### Calculated shear modulus, transverse speed of sound, bulk modulus and volume per atom of crystals of three elements

We calculated the shear modulus, transverse speed of sound, bulk modulus and volume per atom of 16 crystals of three elements with MACE-MPA-0, using MACE, and collected the results in the table below.

| crystal | shear modulus (GPa) | transverse speed of sound (km/s) | bulk modulus (GPa) | volume per atom (Å³) |
|---|---|---|---|---|
| CdHg2Te3 (P3m1) | 14 | 1.4 | 36 | 37.0 |
| Y4Bi3Sb (Pm-3m) | 32 | 2.1 | 53 | 31.5 |
| CdPb3Se4 (C2/m) | 18 | 1.5 | 45 | 28.4 |
| Mg2PCl (P-6m2) | 15 | 2.7 | 53 | 22.8 |
| NaGdGa6 (P4/mmm) | 25 | 2.0 | 46 | 19.6 |
| ScZnAu6 (Cm) | 18 | 1.1 | 116 | 17.8 |
| Zn3Al6In (P1) | 12 | 1.6 | 61 | 17.4 |
| ScNi4Pt (Cmmm) | 74 | 2.8 | 166 | 13.9 |
| LuTaO4 (Cmmm) | 84 | 3.1 | 182 | 13.0 |
| Ni12Sn3Sb (Pmm2) | 54 | 2.4 | 165 | 12.9 |
| Al2CoRu (P4mm) | 115 | 4.1 | 187 | 12.7 |
| Co2NiRh (Pmm2) | 100 | 3.2 | 219 | 11.9 |
| VWC2 (P-4m2) | 28 | 1.7 | 187 | 11.8 |
| Fe3Ni8Pt (Pmmm) | 102 | 3.2 | 215 | 11.6 |
| GdGa3O6 (R3) | 60 | 2.9 | 156 | 11.1 |
| TaNbN2 (Fdd2) | 177 | 3.9 | 344 | 10.8 |

The largest volume per atom in the table belongs to CdHg2Te3 (37.0 Å³), and the smallest to TaNbN2 (10.8 Å³). Broadly speaking, the crystals whose bulk modulus is higher are the ones whose volume per atom is smaller. One exception is Al2CoRu compared with GdGa3O6: Al2CoRu has the higher bulk modulus of the two (187 GPa against 156 GPa), yet its volume per atom is larger (12.7 Å³ against 11.1 Å³).